**Crystals that contain titanium and their calculated volume per atom and Fermi velocity**

We consider 9 crystals that contain titanium. Their volume per atom and Fermi velocity were calculated at the r2SCAN level with VASP and are listed in the table.

| crystal | structure | volume per atom (Å³) | mean Fermi velocity (×10⁵ m/s) |
|---|---|---|---|
| TiN | rock salt | 9.526 | 7.30 |
| Ti3Cu | Cu3Au type | 15.560 | 1.62 |
| TiWC | R3m | 12.663 | 2.60 |
| TiMoCN | P4/mmm | 10.022 | 6.07 |
| TiAlMo | half-Heusler | 18.820 | 2.27 |
| TiTa | P-3m1 | 17.909 | 3.04 |
| TiVC | P3m1 | 11.841 | 2.31 |
| TiTaN2 | P-3m1 | 10.344 | 3.46 |
| TiMo | Cmme | 16.264 | 3.04 |

- The volume per atom ranges from 9.526 Å³ for TiN to 18.820 Å³ for TiAlMo.
- In general, the volume per atom is smaller where the Fermi velocity is higher, with some exceptions.
- TiTa runs against this trend. Its Fermi velocity is higher than that of TiVC (3.04 ×10⁵ m/s against 2.31 ×10⁵ m/s), yet its volume per atom is larger (17.909 Å³ against 11.841 Å³).
- The Fermi velocity hardly distinguishes TiAlMo from TiVC, with 2.27 ×10⁵ m/s and 2.31 ×10⁵ m/s. Their volumes per atom, however, are 18.820 Å³ and 11.841 Å³.
- Averaged over the 3 crystals that contain nitrogen, the volume per atom is 9.964 Å³. For the remaining crystals, the average is 15.509 Å³.